Computed maximum gap near the Fermi level and maximum atomic spin moment of point defects in crystals that contain germanium

Here we have 14 point defects in crystals that contain germanium, and for each of them the maximum gap near the Fermi level and maximum atomic spin moment as calculated with PBEsol. The calculations were run in VASP.

```
crystal     crystal structure                                      defect  max. gap near the Fermi level (eV)  max. spin moment of an atom (μB)
GeO2                   P3_121                  Fe-doped, cell of 27 atoms                                 0.7                               3.0
TiSiGeSnO8               Imm2                   N-doped, cell of 36 atoms                                 0.9                               0.6
GeSn3O8                  Pmmm  Sn vacancy (site 2 of 3), cell of 23 atoms                                 1.0                               0.5
ZrHfGeSnO8                I-4            H interstitial, cell of 25 atoms                                 1.2                               0.3
GeSnO4                P-42_1m                Ge vacancy, cell of 23 atoms                                 1.3                               0.5
TiGeN2O                    Cm                                     8.33% C                                 1.4                               0.3
SiGe3O8                    C2                                    12.5% Cl                                 1.5                               0.3
TiGeO4                   Cmmm                Ge vacancy, cell of 23 atoms                                 1.5                               0.8
Si4GeSnN8                  P1                  Al-doped, cell of 28 atoms                                 2.5                               0.1
Na2GeO3                Cmc2_1                  Al-doped, cell of 36 atoms                                 2.9                               0.3
Mg2SiGeN4                  Pc                  Ga-doped, cell of 32 atoms                                 3.2                               0.1
Mg2GeSnO6                  R3         Mg-on-Ge antisite, cell of 40 atoms                                 3.2                               0.2
LiTaGeO5                 C2/c         Ta-on-Ge antisite, cell of 32 atoms                                 3.8                               0.3
Si2GeO6                    C2                                       25% B                                 4.3                               0.2
```

The maximum gap near the Fermi level spans from 0.7 eV for Fe-doped GeO2 up to 4.3 eV for Si2GeO6 with 25% B. The maximum gap near the Fermi level and the maximum atomic spin moment tend to run against each other. Where the maximum gap near the Fermi level is larger, the maximum atomic spin moment is mostly smaller.

The tendency does not always hold. For the Ta-on-Ge antisite in LiTaGeO5 the maximum gap near the Fermi level is 3.8 eV, for Al-doped Si4GeSnN8 it is 2.5 eV. The maximum atomic spin moment of the Ta-on-Ge antisite in LiTaGeO5 is 0.3 μB, which is larger than the 0.1 μB of Al-doped Si4GeSnN8. Grouping by whether they contain titanium, we find a mean maximum gap near the Fermi level of 1.3 eV for the 3 that do and 2.3 eV for those that do not.